## Table of surface energy, ionisation energy and minimum direct gap for films with (11-20) faces

The surface energy, ionisation energy and minimum direct gap of 13 films with (11-20) faces were calculated with LDA, using VASP, and are collected in the table.

```
crystal	crystal structure	film	surface energy (J/m²)	ionisation energy (eV)	minimum direct gap (eV)
BeGeAs2(11-20)	R3m	7.6 Å	0.939	5.145	0.63
YSc2AlN4(11-20)	R3m	7.9 Å	2.669	3.478	0.64
Ge2SnTe2Se(11-20)	P3m1	8.3 Å	0.417	4.840	0.64
Hg2TeS(11-20)	R3m	6.5 Å	0.260	5.324	0.72
AlGa2Sb3(11-20)	P3m1	8.6 Å	0.658	4.822	1.01
InBAs2(11-20)	R3m	3.8 Å	0.320	5.489	1.14
YScAlN3(11-20)	P3m1	9.5 Å	2.267	3.429	1.24
Ga2SbP(11-20)	R3m	4.0 Å	0.560	5.356	1.57
GaAlP2(11-20)	P3m1	11.5 Å	0.952	5.721	1.65
YAgSe2(11-20)	P3m1	4.1 Å	0.553	5.601	1.88
AlInO3(11-20)	R3c	10.2 Å	1.606	6.877	1.92
MgCdTe2(11-20)	P3m1	4.5 Å	0.338	5.971	2.55
ScZnAlO4(11-20)	R3m	6.4 Å	1.407	6.375	3.27
```

- The largest minimum direct gap belongs to ScZnAlO4(11-20) (3.27 eV) and the smallest to BeGeAs2(11-20) (0.63 eV).
- Crystals with a higher ionisation energy mostly have a larger minimum direct gap as well.
- BeGeAs2(11-20) and YScAlN3(11-20) go against this: BeGeAs2(11-20) has the higher ionisation energy (5.145 eV against 3.429 eV), yet its minimum direct gap is smaller (0.63 eV against 1.24 eV).